## Crystals that contain platinum, calculated mean nearest-neighbour distance and density

Calculated mean nearest-neighbour distance and density for 14 crystals that contain platinum. Method HSE06, program unnamed.

```
crystal,mean nearest-neighbour distance (Å),density (g/cm³)
AlCuPt2 (I4/mmm),2.6376,14.49
ThLaPt4Si4 (Cmmm),2.5957,11.66
CoPtSiGe (Pmc2_1),2.3346,10.80
Au3Pt (Cu3Au type),2.8808,19.30
Pt3Rh (Cu3Au type),2.7510,19.41
FePt3 (P4/mmm),2.7392,18.18
PtRh3 (Cu3Au type),2.6983,15.06
ThPt2Si2 (Fmmm),2.5900,12.63
AlInPt6 (P4/mmm),2.7374,17.76
BaPtSi3 (I4mm),2.6357,7.11
Pd3Pt (Cu3Au type),2.7628,14.32
PtAs (NiAs type),2.6054,12.81
PtSb (NiAs type),2.7647,12.77
TaPt (P4/nmm),2.6852,18.77
```

Where the mean nearest-neighbour distance is larger, the density is mostly higher too. PtSb vs TaPt: the mean nearest-neighbour distance of PtSb is larger (2.7647 Å vs 2.6852 Å), its density lower (12.77 g/cm³ vs 18.77 g/cm³). Contrary to the trend. BaPtSi3 against ThPt2Si2 is a further case. The mean nearest-neighbour distance of BaPtSi3 is larger (2.6357 Å against 2.5900 Å), while its density, at 7.11 g/cm³, is lower than the 12.63 g/cm³ found for ThPt2Si2.